Summary of band gap and formation energy for crystals of three elements

The table below lists the band gap and formation energy of 13 crystals of three elements, as calculated with LDA in GPAW 26.7.0. The mean atomic mass listed in the table is obtained from the formula and not from the calculations.

```
crystal,band gap (eV),mean atomic mass (u),formation energy (eV/atom)
MgTiO3 (I4/mcm),2.141,24.03,-3.06
ZnPbSe2 (R-3m),0.000,107.63,-0.43
MgZnO2 (I-42d),2.109,30.42,-2.29
TiNb2C3 (Immm),0.000,44.95,-0.78
TiCoP (half-Heusler),1.393,45.92,-1.17
VPt2Si3 (Pmc2_1),0.000,87.56,-0.67
HfInAu2 (Heusler),0.000,171.81,-0.49
WTeS (R3m),0.508,114.50,-0.52
ZnPtSb2 (P-3m1),0.000,126.00,-0.28
CsInF3 (Fm-3m),2.478,60.94,-2.66
CuAg2Sn (P2_1/m),0.000,99.50,0.01
Ga2AsP (Pmc2_1),0.915,61.34,-0.34
K2PtSe2 (Immm),0.839,86.24,-0.93
```

A tendency is apparent: where the band gap is larger, the formation energy is usually lower. The tendency is not followed by Ga2AsP and TiNb2C3. Here Ga2AsP has the larger band gap, 0.915 eV compared with 0.000 eV, while its formation energy of -0.34 eV/atom is higher than the value of -0.78 eV/atom for TiNb2C3.